### Volume per atom and density of states near the Fermi level across crystals of three elements

The table lists the volume per atom and density of states near the Fermi level of 10 crystals of three elements, calculated with AM05 in VASP 6.6.1.

| crystal | structure | volume per atom (Å³) | DOS within 0.2 eV of the Fermi level (states/eV per atom) |
|---|---|---|---|
| BaMgGe | P4/nmm | 28.012 | 0.1 |
| BaCaO2 | R-3m | 25.150 | 0.4 |
| Mg3Cu3As4 | P-43m | 19.583 | 0.5 |
| CaCu2Si2 | I4/mmm | 15.759 | 0.3 |
| Ni3CuBi2 | P-6m2 | 15.591 | 0.6 |
| TiPdGe2 | Pmn2_1 | 15.575 | 0.4 |
| Ti2TaGe6 | C222 | 15.560 | 0.3 |
| NbAlRu2 | P4/mmm | 14.306 | 0.3 |
| Cu2ClF | P4/mmm | 13.620 | 0.2 |
| Co2MoB4 | Immm | 7.994 | 0.3 |

The volume per atom peaks at 28.012 Å³ for BaMgGe and bottoms out at 7.994 Å³ for Co2MoB4. The density of states near the Fermi level and the volume per atom show no clear relation in this table.